For 13 crystals that contain scandium, the volume per atom, formation energy and density were calculated with MACE-MPA-0 in MACE. The results follow. The mean atomic mass follows directly from each formula and is not a calculated quantity.

| crystal | volume per atom (Å³) | formation energy (eV/atom) | mean atomic mass (u) | density (g/cm³) |
|---|---|---|---|---|
| ScGe2Bi3Te4Se4 (Pmm2) | 30.8 | -0.321 | 117.39 | 6.331 |
| ScAs (NiAs type) | 21.5 | -1.265 | 59.94 | 4.627 |
| ScGa5Co (P4/mmm) | 16.3 | -0.456 | 64.64 | 6.588 |
| Ba2ScNbO6 (P4/mmm) | 14.6 | -3.168 | 50.85 | 5.796 |
| LuY2ScO6 (Cm) | 14.4 | -3.627 | 49.37 | 5.709 |
| LuScGe2O7 (C2) | 13.2 | -2.768 | 43.38 | 5.448 |
| ScNi5 (P6/mmm) | 12.9 | -0.279 | 56.40 | 7.242 |
| ScAl3In2N6 (P31m) | 12.9 | -0.912 | 36.63 | 4.708 |
| LaScAlBiO6 (P4_2/m) | 12.2 | -2.922 | 51.58 | 7.002 |
| LuSc2N3 (Immm) | 12.2 | -1.937 | 51.15 | 6.973 |
| YSc3GaN5 (I4mm) | 12.0 | -1.438 | 36.35 | 5.020 |
| ScAlCO (P6_3mc) | 11.7 | -1.807 | 24.99 | 3.551 |
| Sc5Ga2N7 (R-3m) | 10.9 | -1.411 | 33.02 | 5.011 |

The volume per atom and the mean atomic mass broadly increase together across the table. LuScGe2O7 and LaScAlBiO6 depart from this. LuScGe2O7 has the larger volume per atom (13.2 Å³ against 12.2 Å³), yet its mean atomic mass is lower (43.38 u against 51.58 u). ScGe2Bi3Te4Se4 shows the largest volume per atom of the set, 30.8 Å³, and Sc5Ga2N7 the smallest, 10.9 Å³.